For 6 crystals that contain selenium, effective hole mass and band gap were calculated with LDA, using CP2K. The results are tabulated below. Structures were relaxed beforehand with PBE+D3(BJ). Atomic masses were taken from the formulas. They are not calculation output.

| crystal | mean atomic mass (u) | hole mass (mₑ) | band gap (eV) |
|---|---|---|---|
| Mo2SeS3 (C2/m) | 61.2 | 0.766 | 0.657 |
| Mo4Se7S (Cm) | 80.7 | 0.848 | 0.673 |
| Mo2SeS3 (P2/m) | 61.2 | 0.759 | 0.638 |
| Ga3Se2S (Cm) | 66.5 | 0.213 | 0.713 |
| Mo4Te2Se5S (Pm) | 88.8 | 1.024 | 0.428 |
| Mo3Se2S4 (Cm) | 63.8 | 0.723 | 0.693 |

Band gap is largest for Ga3Se2S, at 0.713 eV, and smallest for Mo4Te2Se5S, at 0.428 eV. A larger band gap generally goes with a smaller effective hole mass, though not in every case. The tendency does not hold for Mo4Se7S and Mo2SeS3 (P2/m). Despite a larger band gap (0.673 eV against 0.638 eV), Mo4Se7S has a larger effective hole mass, 0.848 mₑ against 0.759 mₑ.

LDA usually underestimates band gaps compared with measurement.